## Lattice parameter c and effective electron mass in a set of crystals of space group I-42m that contain sulfur

This table gathers calculated lattice parameter c and effective electron mass for 8 crystals of space group I-42m that contain sulfur. The calculations were done in the unnamed plane-wave code with r2SCAN+D4.

| crystal | c (Å) | electron mass (mₑ) |
|---|---|---|
| KMg2InS4 | 9.17 | 0.281 |
| Be2GaCuS4 | 10.17 | 0.506 |
| Zn2AlAgS4 | 10.59 | 0.219 |
| Zn2GaAgS4 | 10.59 | 0.190 |
| Be2InCuS4 | 10.62 | 0.302 |
| Mg2GaAgS4 | 10.69 | 0.244 |
| Mg2InAgS4 | 11.19 | 0.241 |
| LiMg2InS4 | 11.22 | 0.340 |

The largest lattice parameter c belongs to LiMg2InS4 (11.22 Å). The smallest lattice parameter c belongs to KMg2InS4 (9.17 Å). In this table the effective electron mass and the lattice parameter c are not related in any clear way.

It is worth keeping in mind that such calculations cannot tell us whether each of these crystals can be made, and a few exist only on paper.